### Table of maximum shift of a host atom, defect formation energy and density of states near the Fermi level for point defects in crystals that contain carbon

r2SCAN calculations in VASP gave the maximum shift of a host atom, defect formation energy and density of states near the Fermi level listed here for 10 point defects in crystals that contain carbon.

```
crystal   crystal structure                                      defect  max. shift of a host atom (Å)  defect formation energy (eV)  DOS within 0.4 eV of the Fermi level (states/eV per atom)
Hf2NbC3              I4/mmm                Hf vacancy, cell of 29 atoms                            0.1                         7.791                                                       0.22
Hf2TiC3               P-3m1            N interstitial, cell of 25 atoms                            0.2                         3.324                                                       0.18
GaMo2C             P6_3/mmc         Mo-on-Ga antisite, cell of 32 atoms                            0.0                         1.665                                                       0.60
Zr3TiC4               Pm-3m                Zr vacancy, cell of 31 atoms                            0.1                         9.456                                                       0.25
ZrHf2CN2              P-3m1            O interstitial, cell of 25 atoms                            0.3                        -0.826                                                       0.18
TaNbC2                 R-3m                Nb vacancy, cell of 27 atoms                            0.1                         3.808                                                       0.26
Si2GeC                 P3m1            H interstitial, cell of 33 atoms                            0.5                         1.043                                                       0.13
Ta2VC3               I4/mmm                 V vacancy, cell of 29 atoms                            0.2                         3.241                                                       0.27
ZrTa2C3                P2/m  Ta vacancy (site 3 of 3), cell of 23 atoms                            0.1                         5.729                                                       0.21
Ge3C                 P6_3mc          Ge-on-C antisite, cell of 32 atoms                            0.4                        -2.234                                                       0.12
```

- The largest maximum shift of a host atom belongs to the H interstitial in Si2GeC at 0.5 Å, the smallest maximum shift of a host atom to the Mo-on-Ga antisite in GaMo2C at 0.0 Å.
- In most cases, a crystal with a higher density of states near the Fermi level has a smaller maximum shift of a host atom.
- The V vacancy in Ta2VC3 and the Hf vacancy in Hf2NbC3 are an exception. With 0.27 states/eV per atom against 0.22 states/eV per atom, the V vacancy in Ta2VC3 has the higher density of states near the Fermi level, yet its maximum shift of a host atom of 0.2 Å is larger than the 0.1 Å of the Hf vacancy in Hf2NbC3.

The defects are neutral, and their energies are for atoms exchanged with the pure elements.